For this exercise we took 20 crystals of four elements and calculated their bulk modulus, transverse speed of sound and volume per atom with PET-OMat-S+D3(BJ), using UPET. The results are in the table.

```
crystal     structure  bulk modulus (GPa)  transverse speed of sound (km/s)  volume per atom (Å³)
Cd4Te2SeS          Pm               45.53                              1.47                30.676
NaIn2AgSe4        I-4               38.94                              1.32                28.923
NaIn2AgSe4         Pc               38.91                              1.30                28.892
Cu2HgSiTe4       Ama2               54.33                              1.71                27.507
AlGaCu2Te4        I-4               56.37                              2.03                26.864
Al2InSbAs2      I-4m2               60.02                              2.56                26.678
Ga5Sb3AsP          P1               58.20                              2.56                25.621
YAgTeS           Pmm2               47.82                              2.09                24.556
AlGaIn2S6          R3               81.37                              2.50                19.666
AlGa2InS6          R3               87.62                              2.66                18.760
SrGaGeH          P3m1               52.59                              2.90                18.699
ZrHfSi2S2        Imma              134.01                              3.94                16.351
YScIn2N4         P4mm              167.40                              3.97                12.827
YScInN3          Imm2              172.56                              4.05                12.802
Ca2TiMn2O8       C2/m              131.17                              3.85                11.994
Sc6AlInN8        C2/m              205.19                              5.43                11.092
Sc6Ga2InN9      P-31m              202.72                              4.55                11.042
Sc5AlGaN7          Cm              208.99                              5.43                10.604
Sc2Al2InN5       R-3m              210.29                              5.26                10.302
ScAl2Ga2N5        P-1              220.39                              5.18                 9.380
```

The volume per atom was largest for Cd4Te2SeS at 30.676 Å³ and smallest for ScAl2Ga2N5 at 9.380 Å³. Next we compared the transverse speed of sound with the volume per atom. Crystals with a higher transverse speed of sound mostly had a smaller volume per atom, though not in every case.

Not all crystals followed this. Compared with ScAl2Ga2N5, Sc6AlInN8 had a higher transverse speed of sound, 5.43 km/s against 5.18 km/s, and still a larger volume per atom, 11.092 Å³ against 9.380 Å³. A second case that broke the pattern involved Cd4Te2SeS and NaIn2AgSe4 (Pc). For Cd4Te2SeS we obtained a transverse speed of sound of 1.47 km/s and a volume per atom of 30.676 Å³, and for NaIn2AgSe4 (Pc) a transverse speed of sound of 1.30 km/s and a volume per atom of 28.892 Å³. So Cd4Te2SeS had the higher transverse speed of sound, but its volume per atom was larger. It was also useful to average by group. For the 7 crystals that contain nitrogen, the mean volume per atom came to 11.150 Å³, compared with 23.476 Å³ for the remaining crystals.